**The density, band gap and volume per atom of crystals of space group P31m**

The following table presents calculated values of the density, band gap and volume per atom for 10 crystals of space group P31m. The calculations were performed in VASP with LDA. Whereas the other quantities were calculated, the mean atomic mass is fixed by the chemical formula.

| crystal | density (g/cm³) | band gap (eV) | mean atomic mass (u) | volume per atom (Å³) |
|---|---|---|---|---|
| AlB5N6 | 3.6 | 4.89 | 13.8 | 6.4 |
| B6As2PN3 | 4.4 | 0.19 | 24.0 | 9.2 |
| Sc3Al3In5BN12 | 5.3 | 1.06 | 40.4 | 12.6 |
| Al2GaIn3N6 | 6.0 | 0.90 | 46.0 | 12.8 |
| Ga6AsP2N3 | 5.3 | 0.00 | 49.8 | 15.5 |
| MgZn3Cd2Se6 | 5.3 | 1.00 | 76.6 | 24.1 |
| MgZn3Sn2Se6 | 5.0 | 0.15 | 77.6 | 26.0 |
| Al5InSb6 | 4.6 | 0.84 | 81.7 | 29.5 |
| HfWCN | 14.9 | 0.00 | 97.1 | 10.8 |
| HfWN | 16.0 | 0.00 | 125.4 | 13.0 |

A tendency can be observed for the mean atomic mass to be lower in crystals whose band gap is larger, though not without exceptions. The tendency does not hold for MgZn3Cd2Se6 and B6As2PN3. The band gap is 1.00 eV for MgZn3Cd2Se6 and 0.19 eV for B6As2PN3, but the mean atomic mass of MgZn3Cd2Se6, 76.6 u, is higher than the 24.0 u of B6As2PN3. The mean band gap is 1.92 eV for the 4 crystals that contain aluminium and 0.22 eV for those that do not.